### Crystals of two elements: calculated bulk modulus and Drude plasma energy

Here we look at 15 crystals of two elements. Their bulk modulus and Drude plasma energy, as listed below, are results of calculations with PBEsol, performed in VASP 6.6.1.

| crystal | bulk modulus (GPa) | Drude plasma energy (eV) |
|---|---|---|
| Rh3Ru (Cu3Au type) | 310 | 8.9 |
| ZrN (rock salt) | 270 | 8.9 |
| Ni3Tc (Cu3Au type) | 237 | 5.3 |
| MnRh (CsCl type) | 207 | 6.0 |
| Al3Mo2 (I4/mmm) | 153 | 4.3 |
| MgPd (CsCl type) | 105 | 7.6 |
| MgAg (R-3m) | 70 | 8.3 |
| YSb (rock salt) | 65 | 2.8 |
| ScIn3 (Cu3Au type) | 65 | 6.2 |
| LaTe (rock salt) | 62 | 5.0 |
| LaIn3 (Cu3Au type) | 59 | 5.8 |
| InSb (CsCl type) | 54 | 9.8 |
| LiAg (P4/mmm) | 50 | 7.7 |
| CaLi3 (Cu3Au type) | 15 | 5.6 |
| NaLi5 (P-62m) | 12 | 5.9 |

For the crystals listed, bulk modulus and Drude plasma energy appear to be unrelated. The Drude plasma energy ranges from 2.8 eV for YSb to 9.8 eV for InSb.